## Calculated longitudinal speed of sound and volume per atom of crystals of space group P4/mmm

The data set covers 19 crystals of space group P4/mmm. For each of them it gives the longitudinal speed of sound and volume per atom, calculated with MACE-MPA-0 using MACE 0.3.16.

| crystal | longitudinal speed of sound (km/s) | volume per atom (Å³) |
|---|---|---|
| CdHgS2 | 3.7 | 21.494 |
| ZnCdO2 | 5.5 | 12.057 |
| Na2TaNbO6 | 7.6 | 12.755 |
| BaSr2PbO | 3.7 | 30.134 |
| YSc2InN4 | 7.8 | 12.804 |
| NiIrSn4 | 3.6 | 21.338 |
| Y2BiSb | 3.8 | 31.015 |
| La2AlRuO6 | 6.5 | 11.894 |
| TiNb2Ru3 | 5.6 | 15.521 |
| TiPbSeO2 | 4.8 | 16.688 |
| AlGaFe2Co4 | 6.6 | 11.753 |
| Co7Pd6Pt | 5.3 | 13.431 |
| TiTaB2 | 7.0 | 11.842 |
| Mn6Hg2CN | 4.7 | 12.874 |
| BaSr2Ru3O9 | 6.1 | 12.877 |
| PtRhW6 | 4.5 | 15.604 |
| TiTaSiC | 6.1 | 13.620 |
| Ba2ZrTaO6 | 5.9 | 14.772 |
| La2AlGaO6 | 7.1 | 11.542 |

Of all entries, Y2BiSb has the largest volume per atom (31.015 Å³) and La2AlGaO6 the smallest (11.542 Å³). Across the table, a lower longitudinal speed of sound is mostly found in crystals whose volume per atom is larger. Not every pair follows this. YSc2InN4 has a larger volume per atom than AlGaFe2Co4, 12.804 Å³ against 11.753 Å³, yet its longitudinal speed of sound is higher: 7.8 km/s against 6.6 km/s. Similar volume per atom (12.804 Å³ for YSc2InN4, 12.877 Å³ for BaSr2Ru3O9) goes here with a clearly different longitudinal speed of sound (7.8 km/s and 6.1 km/s).